### Band gap and ionisation energy of films that contain oxygen

We now look at 11 films that contain oxygen. Their band gap and ionisation energy, as given below, come from PBE calculations carried out in the unnamed code.

| crystal | crystal structure | film | band gap (eV) | ionisation energy (eV) |
|---|---|---|---|---|
| Lu2Si3N4O3(100) | P-42_1m | 11.4 Å | 1.44 | 4.728 |
| AlGaCu2O4(11-20) | P-3m1 | 7.4 Å | 0.87 | 4.730 |
| GaCuO2(10-10) | P6_3/mmc | 13.1 Å | 0.56 | 5.077 |
| TiNiO3(0001) | R-3 | 9.2 Å | 0.52 | 5.322 |
| ZnO(10-10) | wurtzite | 11.4 Å | 0.92 | 5.790 |
| InHO2(100) | Pmn2_1 | 13.3 Å | 1.53 | 6.436 |
| Mg2SnO4(100) | Pbam | 7.8 Å | 1.73 | 6.540 |
| Li2NbBiO6(11-20) | R-3 | 7.9 Å | 0.99 | 7.026 |
| TiO2(110) | C2/m | 7.2 Å | 2.84 | 7.311 |
| HfSiO4(110) | I4_1/amd | 9.4 Å | 4.40 | 7.855 |
| CO2(101) | P4_12_12 | 9.9 Å | 4.70 | 9.410 |

There is a general tendency for the band gap to be larger in crystals whose ionisation energy is higher. Compare TiNiO3(0001) with Lu2Si3N4O3(100). Although the ionisation energy of TiNiO3(0001) (5.322 eV) is higher than that of Lu2Si3N4O3(100) (4.728 eV), the band gap of TiNiO3(0001) (0.52 eV) is smaller than that of Lu2Si3N4O3(100) (1.44 eV). Likewise, Li2NbBiO6(11-20) and InHO2(100) do not follow the tendency. With 7.026 eV, the ionisation energy of Li2NbBiO6(11-20) is higher than the 6.436 eV of InHO2(100), but its band gap of 0.99 eV is smaller than the 1.53 eV found for InHO2(100). The ionisation energy ranges from 4.728 eV for Lu2Si3N4O3(100) up to 9.410 eV for CO2(101).